Runs in SIESTA 5.4.2 with optB88-vdW gave the volume per atom and formation energy of the 9 crystals of space group Pmmm listed in the table. Mean atomic masses were taken from the formulas, not from the calculations.

```
crystal     mean atomic mass (u)  volume per atom (Å³)  formation energy (eV/atom)
AlFePtRh                   95.20                  14.2                     −0.5636
BaSrZrHfO6                 59.07                  14.6                     −3.7606
Ti2AlCu                    46.57                  15.2                     −0.2436
HfVSi2                     71.40                  15.6                     −0.2422
Ta3W5                     182.76                  16.8                     −0.0918
Ta3NbW4                   171.39                  17.1                     −0.0858
Ta3Nb3W2                  148.66                  17.5                     −0.0268
Ta3Nb4W                   137.29                  17.8                     −0.0077
Ta3Nb5                    125.92                  18.1                     −0.0003
```

The table showed a tendency for the formation energy to be higher in crystals whose volume per atom was larger. One case ran the other way: BaSrZrHfO6, with the larger volume per atom (14.6 Å³ against 14.2 Å³ for AlFePtRh), had a formation energy of −3.7606 eV/atom, lower than the −0.5636 eV/atom of AlFePtRh. The 5 crystals that contain tantalum had a mean volume per atom of 17.5 Å³. The others had a mean of 14.9 Å³.